A table of computed lattice parameter a and formation energy for crystals of space group P3m1

Using PBE+D3(BJ) in GPAW 26.7.0, we computed the lattice parameter a and formation energy of 10 crystals of space group P3m1. The table summarizes these results. The calculations do not produce the mean atomic mass. We obtain it from the formula of each crystal.

| crystal | mean atomic mass (u) | a (Å) | formation energy (eV/atom) |
|---|---|---|---|
| SrGeAs2 | 78 | 4.240 | −0.106 |
| Mo4Se5S3 | 73 | 3.226 | −0.800 |
| GaIn2Sb2P | 96 | 4.364 | −0.088 |
| Nb2ReWS8 | 68 | 3.239 | −0.932 |
| Ga2Au2TeSe3 | 112 | 4.016 | −0.072 |
| Bi2SbTe3 | 154 | 4.375 | −0.167 |
| TaW3Se4S4 | 98 | 3.251 | −0.802 |
| Ge3SnSeS7 | 53 | 3.502 | −0.369 |
| Ti2Pt3Se9S | 95 | 3.665 | −0.671 |
| Ti2WMoS8 | 53 | 3.218 | −1.120 |

We observe a positive trend between the lattice parameter a and the formation energy. Exceptions may occur. An exception appears for Bi2SbTe3 and Ga2Au2TeSe3. Their lattice parameters a are 4.375 Å and 4.016 Å, so the lattice parameter a of Bi2SbTe3 is larger. Their formation energies are −0.167 eV/atom and −0.072 eV/atom, so the formation energy of Bi2SbTe3 is lower.

The results say nothing about whether all of these crystals can be made. Several may exist only on paper.